Table of minimum direct gap, maximum zone-centre phonon frequency without LO shift and formation energy for crystals of four elements

Here we look at 13 crystals of four elements. Their minimum direct gap, maximum zone-centre phonon frequency without LO shift and formation energy were calculated in the unnamed plane-wave code with PBEsol, and the table below shows the results.

```
crystal      structure  minimum direct gap (eV)  max. phonon at Γ, no LO shift (cm⁻¹)  formation energy (eV/atom)
KZnInH6          P-6m2                      1.6                               1741.76                       0.196
ZrTiPb2O6         I4mm                      2.6                                799.48                      -2.448
TiSnPb2O6         Amm2                      2.2                                769.65                      -1.910
Ba2YSbO6         Fm-3m                      4.0                                749.97                      -2.771
ZrHfPb2O6         Pmm2                      2.5                                725.38                      -2.540
Sc2InBN4          R-3m                      1.9                                719.25                      -0.555
Mg3ZnSn2O8        R-3m                      1.3                                694.64                      -2.098
AlB2Sb2As         P3m1                      1.2                                609.06                       0.166
Al3Ga5As4P4         Cm                      1.4                                422.51                      -0.407
MgZn3SeS3          R3m                      2.0                                355.49                      -0.916
AlGa4InAs6          Cm                      0.5                                348.23                      -0.307
Zn5PbTe5S         P3m1                      0.5                                292.07                      -0.357
RbTlPb2I6       P4/mmm                      1.3                                123.08                      -0.857
```

Averaged over the 5 crystals that contain oxygen, the minimum direct gap comes to 2.5 eV, compared with 1.3 eV for the rest of the table. Crystals with a larger minimum direct gap tend to have a lower formation energy. Contrary to this tendency, Sc2InBN4 has a larger minimum direct gap than Mg3ZnSn2O8 (1.9 eV against 1.3 eV), while its formation energy is higher (-0.555 eV/atom against -2.098 eV/atom).